The change in volume per atom and distance to the site's neighbours tabulated here were calculated for 11 point defects in crystals that contain oxygen. The calculations used MACE-MPA-0 and were run in MACE.

```
crystal,crystal structure,defect,change in volume (%),mean distance to neighbours (Å)
AlGaO3,R32,16.7% F,9.598,2.2279
BaTiO3,R3m,16.7% N,4.351,1.7840
TiO2,Cmmm,"Bi-doped, +3% biaxial strain in the (110) plane, cell of 24 atoms",2.920,2.2046
GaAgO2,P6_3/mmc,12.5% Sn,2.310,2.0946
NiCO3,R-3c,8.33% N,1.987,1.3133
HfO2,Pca2_1,25% Zr,1.342,2.1876
TiSi2O6,C222,"Ta-doped, cell of 36 atoms",1.241,1.8591
BeO,wurtzite,"4.17% Li, +2.4% biaxial strain in the (0001) plane",0.892,1.8769
WO3,ReO3 type,"N-doped, cell of 32 atoms",0.424,1.8915
GeSnO4,P-42_1m,"Ag-doped, cell of 24 atoms",0.085,2.1057
ZrO2,P2_1/c,"Rh-doped, cell of 24 atoms",-0.895,2.2001
```

No clear relationship between the distance to the site's neighbours and the change in volume per atom emerges from this table.